Below are calculated values of the band gap and mean nearest-neighbour distance for 12 crystals that contain zinc. The method is PW91, and the program is SIESTA.

```
crystal             band gap (eV)  mean nearest-neighbour distance (Å)
YZn (CsCl type)               0.0                                3.079
YZn2Cu (Heusler)              0.0                                2.785
Zn3Au (Cu3Au type)            0.0                                2.783
ZnPt3 (Cu3Au type)            0.0                                2.780
Zn6Se5S (C2/m)                0.0                                2.622
CaZn2Cu3 (Cmmm)               0.0                                2.616
Mg5Zn3S8 (R3m)                0.8                                2.595
ZnGa2Se4 (I-4)                1.4                                2.475
Zn5SeS4 (R3m)                 1.6                                2.358
Mg2ZnO3 (Immm)                2.7                                2.135
Mg2ZnCdO4 (P4mm)              0.7                                2.124
MgZnAl4O8 (F-43m)             4.3                                1.945
```

The mean nearest-neighbour distance is largest for YZn, with 3.079 Å. It is smallest for MgZnAl4O8, with 1.945 Å. In most cases, a larger band gap goes with a smaller mean nearest-neighbour distance. ZnGa2Se4 and Mg2ZnCdO4 go against this tendency. The band gap of ZnGa2Se4 is larger, 1.4 eV against 0.7 eV. Yet its mean nearest-neighbour distance is larger, 2.475 Å against 2.124 Å. Measured band gaps are usually larger than those from PW91.